**Defect formation energy, maximum shift of a host atom, density of states near the Fermi level and outward shift of the neighbours in a set of point defects in crystals that contain phosphorus**

Using PBEsol in VASP 6.6.1, the defect formation energy, maximum shift of a host atom, density of states near the Fermi level and outward shift of the neighbours were calculated for 11 point defects in crystals that contain phosphorus, and these values make up the table below.

| crystal | crystal structure | defect | defect formation energy (eV) | max. shift of a host atom (Å) | DOS within 0.4 eV of the Fermi level (states/eV per atom) | mean outward shift of neighbours (Å) |
|---|---|---|---|---|---|---|
| BaPtP | P2_13 | P vacancy, cell of 23 atoms | 3.004 | 0.364 | 0.4 | 0.36 |
| LiFeP | P4/nmm | Fe vacancy, cell of 23 atoms | 1.737 | 0.041 | 0.5 | −0.03 |
| In2SbP | P3m1 | P-on-In antisite (next to 1 P and 3 Sb), cell of 36 atoms | 1.440 | 0.170 | 0.2 | −0.12 |
| InP | rock salt | In-on-P antisite, cell of 32 atoms | 0.225 | 0.179 | 0.4 | 0.18 |
| TaWMo2P4 | Amm2 | P vacancy (next to 3 Mo, 2 Ta and 1 W), cell of 23 atoms | 3.471 | 0.060 | 0.5 | 0.01 |
| InBP2 | R3m | P-on-B antisite, cell of 28 atoms | 0.241 | 0.415 | 0.2 | 0.29 |
| Au2PbP2 | Cmcm | Au vacancy (2-fold site), cell of 29 atoms | 1.074 | 0.211 | 0.3 | −0.20 |
| Nb2PC | P6_3/mmc | Nb vacancy, cell of 31 atoms | 3.952 | 0.071 | 0.3 | −0.03 |
| Al2PN | R-3m | Al-on-P antisite, cell of 28 atoms | 0.835 | 0.255 | 0.2 | 0.10 |
| TaWMoP3 | Amm2 | P vacancy (next to 4 Ta and 2 W), cell of 29 atoms | 3.680 | 0.074 | 0.5 | −0.01 |
| AlPt5P | P4/mmm | Pt-on-Al antisite, cell of 28 atoms | 3.690 | 0.075 | 0.4 | 0.02 |

In most cases, the crystals with a larger maximum shift of a host atom are the ones whose density of states near the Fermi level is lower, so the two properties tend to change in opposite directions. The P vacancy in BaPtP does not follow this trend, however: its maximum shift of a host atom is larger than that of the P-on-In antisite in In2SbP (0.364 Å against 0.170 Å), yet its density of states near the Fermi level, 0.4 states/eV per atom, is higher than the 0.2 states/eV per atom of the P-on-In antisite in In2SbP. Likewise, when the In-on-P antisite in InP is compared with the Nb vacancy in Nb2PC, the maximum shift of a host atom is larger for the In-on-P antisite in InP (0.179 Å rather than 0.071 Å), and yet its density of states near the Fermi level is higher (0.4 states/eV per atom rather than 0.3 states/eV per atom). The two ends of the range of maximum shift of a host atom are the P-on-B antisite in InBP2, with the largest maximum shift of a host atom of 0.415 Å, and the Fe vacancy in LiFeP, with the smallest maximum shift of a host atom of 0.041 Å. The 3 crystals that contain indium have a mean maximum shift of a host atom of 0.255 Å, compared with 0.144 Å for the rest. It is assumed that the defects are neutral, and the energies correspond to exchanging atoms with the pure elements.